The table lists elastic constant C44, longitudinal speed of sound and shear modulus for 12 crystals that contain zirconium, calculated with SevenNet-l3i5 in SevenNet 0.13.0.

| crystal | structure | C44 (GPa) | longitudinal speed of sound (km/s) | shear modulus (GPa) |
|---|---|---|---|---|
| Sr3ZrTi2O9 | P-3m1 | 98.40 | 7.4 | 90 |
| Rb2Zr2O5 | P4/mmm | 35.54 | 5.4 | 36 |
| Zr4TiO10 | R-3m | 127.65 | 7.8 | 86 |
| Sr4ZrO6 | R-3c | 46.83 | 5.4 | 44 |
| Zr3C2 | R-3c | 77.98 | 6.7 | 73 |
| Zr4NbN5 | R-3m | 143.38 | 7.5 | 114 |
| Ba3Zr2HfO9 | P-3m1 | 99.09 | 6.4 | 91 |
| ZrVC2 | P4/mmm | 120.27 | 8.5 | 155 |
| ZrSiC2 | R3m | 27.21 | 7.1 | 51 |
| Zr2HfNbN4 | I-4m2 | 79.05 | 6.8 | 109 |
| Zr4TaC5 | I4/mmm | 134.02 | 7.5 | 155 |
| Zr2Hf3C4N | R3m | 154.99 | 6.5 | 148 |

The mean shear modulus is 69 GPa among the 5 crystals that contain oxygen and 115 GPa among the rest. In most cases a higher elastic constant C44 comes with a higher shear modulus. Zr4TiO10 and Zr2HfNbN4 run against this: Zr4TiO10 has the higher elastic constant C44 (127.65 GPa against 79.05 GPa), yet its shear modulus is lower, 86 GPa against 109 GPa. A further exception: Zr4NbN5 has the higher elastic constant C44 (143.38 GPa against 120.27 GPa), yet its shear modulus is lower than that of ZrVC2 (114 GPa against 155 GPa).

Some of these crystals exist only on paper, and the calculations do not tell which of them can be made.